For 14 crystals of space group P3m1, we worked out the densities. The method was PBE, and the program was Quantum ESPRESSO. The table shows the values. The mean atomic mass is fixed by the formula. The calculations do not change it.

| crystal | density (g/cm³) | mean atomic mass (u) |
|---|---|---|
| AlB3N4 | 3.370 | 14 |
| LaAlO3 | 5.154 | 43 |
| LuAlO3 | 6.844 | 50 |
| MgMn5Se3S3 | 3.597 | 53 |
| Si6Ge3Pb2C5 | 5.506 | 54 |
| Ga3As2N | 5.265 | 62 |
| CaAl2SiPb | 4.478 | 66 |
| GaIn2AsN2 | 6.059 | 67 |
| HfSi2Ge3 | 5.195 | 75 |
| NiRu | 10.559 | 80 |
| W2MoN3 | 11.806 | 84 |
| LaAgSeO | 5.915 | 85 |
| Ge7Pb | 5.690 | 89 |
| InAgAu3 | 12.887 | 163 |

There is a trend in the table. Crystals with a higher mean atomic mass tend to have a higher density. HfSi2Ge3 does not fit the trend when compared with LuAlO3. It has the higher mean atomic mass of the two (75 u and 50 u). However, its density is lower (5.195 g/cm³ and 6.844 g/cm³). The atoms of HfSi2Ge3 are heavier than those of LuAlO3. Still, HfSi2Ge3 has the lower density. This is because each atom takes more space, 24.111 Å³ against 12.128 Å³.